**Computed band gap, effective electron mass, effective hole mass and electronic permittivity for a set of crystals that contain chlorine**

Listed in the table are the band gap, effective electron mass, effective hole mass and electronic permittivity of 10 crystals that contain chlorine, computed with PBEsol using the unnamed code.

```
crystal      structure  band gap (eV)  electron mass (mₑ)  hole mass (mₑ)  electronic relative permittivity
K2AgSbCl6        Fm-3m            1.1               0.350           0.348                             4.723
Au4BrCl3          Imm2            1.5               0.171           0.363                             5.695
Cs2Sn2Br5Cl     Pmc2_1            2.3               0.715           1.129                             4.196
Cd3Cl4F2        I4/mmm            2.4               0.327           0.805                             2.908
Cs2TeCl6         Fm-3m            2.6               0.615           2.099                             3.388
K4I2BrCl        I4/mmm            3.6               0.321           0.684                             3.098
Na3BrCl2         P-6m2            3.8               0.372           1.057                             2.690
Li2HCl            R-3m            3.9               0.455           0.739                             3.509
K4Br3Cl          Im-3m            4.1               0.338           1.023                             2.898
CsCl         CsCl type            5.2               0.453           1.247                             2.978
```

As a rule, though not without exceptions, the crystals whose electronic permittivity is higher have a smaller band gap. Look at Li2HCl and Cd3Cl4F2 to see that the rule is not strict: Li2HCl has a higher electronic permittivity (3.509 against 2.908), but a larger band gap (3.9 eV against 2.4 eV).

CsCl and Na3BrCl2 likewise do not follow this pattern. With 2.978, CsCl has a higher electronic permittivity than Na3BrCl2, which has 2.690, but the band gap of CsCl (5.2 eV) is larger than that of Na3BrCl2 (3.8 eV). At one end of the range is CsCl, whose band gap is largest in the table at 5.2 eV, and at the other end is K2AgSbCl6, whose band gap is smallest, at 1.1 eV. Measured band gaps are usually larger than those calculated with PBEsol.